### Values of longitudinal speed of sound, density of states at the Fermi level and lattice parameter c in crystals of the WC type

What follows is a table of longitudinal speed of sound, density of states at the Fermi level and lattice parameter c for 6 crystals of the WC type, computed with PBEsol in GPAW 26.7.0.

| crystal | longitudinal speed of sound (km/s) | DOS at the Fermi level (states/eV per atom) | c (Å) |
|---|---|---|---|
| MoN | 8.251 | 0.525 | 2.824 |
| MoP | 7.593 | 0.386 | 3.173 |
| WP | 6.088 | 0.374 | 3.196 |
| NbP | 7.387 | 0.215 | 3.320 |
| WC | 7.155 | 0.147 | 2.828 |
| TaN | 6.819 | 0.033 | 2.873 |

MoN has the highest longitudinal speed of sound in the table, at 8.251 km/s. The lowest longitudinal speed of sound belongs to WP, at 6.088 km/s. The longitudinal speed of sound and the density of states at the Fermi level mostly move together in this table, with a higher longitudinal speed of sound usually meaning a higher density of states at the Fermi level. An example that does not fit is WC, whose longitudinal speed of sound of 7.155 km/s is higher than the 6.088 km/s of WP, while its density of states at the Fermi level, at 0.147 states/eV per atom, is lower than the 0.374 states/eV per atom of WP.